The table below lists bulk modulus and product of resistivity and mean free path for 8 crystals of the CsCl type that contain ruthenium, all calculated with PBEsol in Quantum ESPRESSO 7.5.

\begin{tabular}{lrr}
\hline
crystal & bulk modulus (GPa) & resistivity × mean free path (×10⁻¹⁶ Ω m²) \\
\hline
AlRu & 221.8 & 5.54 \\
ZrRu & 199.2 & 15.87 \\
HfRu & 215.5 & 20.55 \\
TiRu & 234.6 & 14.54 \\
ScRu & 156.7 & 6.17 \\
VRu & 276.2 & 5.06 \\
RuSi & 277.4 & 17.73 \\
GaRu & 227.7 & 5.70 \\
\hline
\end{tabular}

Knowing the bulk modulus of a crystal here tells you little about its product of resistivity and mean free path. Going down the group in the series TiRu 234.6 GPa, ZrRu 199.2 GPa, HfRu 215.5 GPa, the bulk modulus does not move in one direction all the way.